We ran r2SCAN calculations in the unnamed code for 13 crystals that contain selenium, and the table gives their volumes per atom. The mean atomic mass is fixed by the chemical formula rather than computed.

| crystal | structure | volume per atom (Å³) | mean atomic mass (u) |
|---|---|---|---|
| LiInSeS | I2_12_12_1 | 24.494 | 58 |
| NaAsSe2 | R-3m | 23.049 | 64 |
| Zr3HfSi4Se2S2 | I4mm | 18.032 | 66 |
| LiScCo4Se8 | F-43m | 19.513 | 66 |
| InCuSeS | Pm | 22.827 | 72 |
| Li2YSbTeSe3 | Pm | 24.870 | 74 |
| Cd4Se3S | P3m1 | 27.968 | 90 |
| Ga2CuAgTe3Se | Pc | 27.678 | 97 |
| Cd6TeSe5 | P3m1 | 29.877 | 100 |
| Cd2TeSe | R3m | 31.971 | 108 |
| InTlSe2 | I4/mcm | 28.851 | 119 |
| Hg4SeS3 | Pmm2 | 26.882 | 122 |
| HgPbTeSe | Pmm2 | 37.754 | 154 |

Crystals with a higher mean atomic mass mostly have a larger volume per atom as well. The tendency does not hold for Hg4SeS3 and Cd6TeSe5. The mean atomic mass of Hg4SeS3 is higher, at 122 u against 100 u, but its volume per atom is smaller: 26.882 Å³ against 29.877 Å³.